Results for lead-doped crystals, distance to the site's neighbours, change in volume per atom and substitution energy

Here are calculated values for 8 lead-doped crystals, covering distance to the site's neighbours, change in volume per atom and substitution energy, obtained with r2SCAN using VASP 6.6.1.

| crystal | crystal structure | defect | mean distance to neighbours (Å) | change in volume (%) | substitution energy (eV) |
|---|---|---|---|---|---|
| CsAl3 | I-4m2 | Pb-doped, cell of 24 atoms | 2.8085 | 1.85 | -0.03 |
| Ga3AgAs2Se2 | P-4m2 | Pb-doped, cell of 32 atoms | 2.7700 | 2.63 | 1.50 |
| AlGaInAs3 | Pm | Pb-doped, cell of 24 atoms | 2.7622 | 3.70 | 1.94 |
| LiBi | P4/mmm | Pb-doped, cell of 32 atoms | 3.2602 | -0.11 | 0.09 |
| Ti3Co3SiGe2 | P-6 | Pb-doped, cell of 27 atoms | 2.6831 | 3.29 | 2.21 |
| CdSnAs2 | I-42d | Pb-doped, cell of 32 atoms | 2.7105 | 0.70 | 0.55 |
| LuAl3 | P6_3/mmc | Pb-doped, cell of 24 atoms | 3.0404 | 2.95 | 1.12 |
| TaNb2VN4 | Pmm2 | Pb-doped, cell of 32 atoms | 2.3718 | 2.63 | 7.90 |

Of all the entries, Pb-doped LiBi shows the largest distance to the site's neighbours (3.2602 Å) and Pb-doped TaNb2VN4 the smallest (2.3718 Å). There is a general tendency for the distance to the site's neighbours to be smaller where the substitution energy is higher, with some exceptions. This does not hold for Pb-doped Ga3AgAs2Se2 and Pb-doped CdSnAs2: the substitution energy of Pb-doped Ga3AgAs2Se2 is higher (1.50 eV compared with 0.55 eV), but its distance to the site's neighbours is larger, 2.7700 Å against 2.7105 Å.